Computed minimum optical phonon frequency, elastic constant C13 and Young's modulus of crystals of space group P3m1 that contain tin

Here we have 13 crystals of space group P3m1 that contain tin. Their minimum optical phonon frequency, elastic constant C13 and Young's modulus were computed with SevenNet-l3i5, using SevenNet.

```
crystal   min. optical phonon at Γ (cm⁻¹)  C13 (GPa)  Young's modulus (GPa)
GeSnPb2                              16.1         40                   15.6
HfGe3Sn4                             18.1         52                   25.3
ZrGe3Sn4                             19.7         53                   26.7
Ge3Sn4Pb                             22.1         40                   29.3
AgAuSn2                              23.1         52                   34.8
Si5Sn7                               18.6         42                   41.6
InAuPdSn                             64.9         65                   43.6
Cu9AuSn2                             15.7         66                   44.4
SiGe3Sn2                             23.2         41                   49.2
MgSnP2                               80.4         29                   56.0
Si3Ge2Sn                             60.7         40                   84.8
Si8Ge3Sn                             46.8         44                   98.7
MgSnN2                              122.0         58                  133.6
```

The Young's modulus and the minimum optical phonon frequency move in the same direction for most of these crystals, with a higher Young's modulus generally meaning a higher minimum optical phonon frequency. The tendency does not hold for Cu9AuSn2 and ZrGe3Sn4. The Young's modulus is 44.4 GPa for Cu9AuSn2 and 26.7 GPa for ZrGe3Sn4, while the minimum optical phonon frequency is 15.7 cm⁻¹ and 19.7 cm⁻¹ respectively, so the minimum optical phonon frequency of Cu9AuSn2 is lower. The same thing happens with Si5Sn7 and Ge3Sn4Pb. Here Si5Sn7 has the higher Young's modulus, 41.6 GPa against 29.3 GPa, yet its minimum optical phonon frequency is lower: 18.6 cm⁻¹ for Si5Sn7 and 22.1 cm⁻¹ for Ge3Sn4Pb.